Electron affinity and band gap in a set of films that contain phosphorus

This table gathers calculated electron affinity and band gap for 14 films that contain phosphorus. The calculations were done in the unnamed plane-wave code with r2SCAN. The calculations start from structures that had already been relaxed with PBEsol.

| crystal | crystal structure | film | electron affinity (eV) | band gap (eV) |
|---|---|---|---|---|
| Ga3SbAsP(11-20) | P3m1 | 6.1 Å | 4.8 | 0.4 |
| NiP2(001) | Pa-3 | 5.4 Å | 4.8 | 0.3 |
| Ga3InSb2AsP(010) | Cm | 8.4 Å | 3.9 | 1.1 |
| In5Sb2P3(100) | I-4m2 | 6.5 Å | 4.6 | 0.3 |
| Al2GaInP4(11-20) | R3m | 7.9 Å | 4.1 | 1.7 |
| SbPO4(010) | P2_1/m | 14.6 Å | 2.9 | 4.2 |
| AlGa4InAs2P4(010) | Cm | 11.9 Å | 4.4 | 1.1 |
| AlB2AsP2(11-20) | P3m1 | 8.3 Å | 4.7 | 0.2 |
| Ga4SbAsP2(11-20) | R3m | 8.0 Å | 4.0 | 1.2 |
| Li3PS4(100) | I-42m | 8.3 Å | 3.6 | 2.4 |
| AlIn4Sb2P3(11-20) | R3m | 6.4 Å | 4.6 | 0.6 |
| AlIn2SbP2(100) | Imm2 | 10.5 Å | 4.2 | 0.9 |
| Al5As2P3(100) | Imm2 | 5.9 Å | 5.1 | 0.6 |
| In2AsP(11-20) | R3m | 6.3 Å | 4.5 | 0.7 |

The band gap spans from 0.2 eV for AlB2AsP2(11-20) to 4.2 eV for SbPO4(010). Crystals with a larger band gap mostly have a smaller electron affinity. Al5As2P3(100) and In5Sb2P3(100) go against this. Although Al5As2P3(100) has the larger band gap of the two, 0.6 eV against 0.3 eV, its electron affinity is larger, 5.1 eV against 4.6 eV.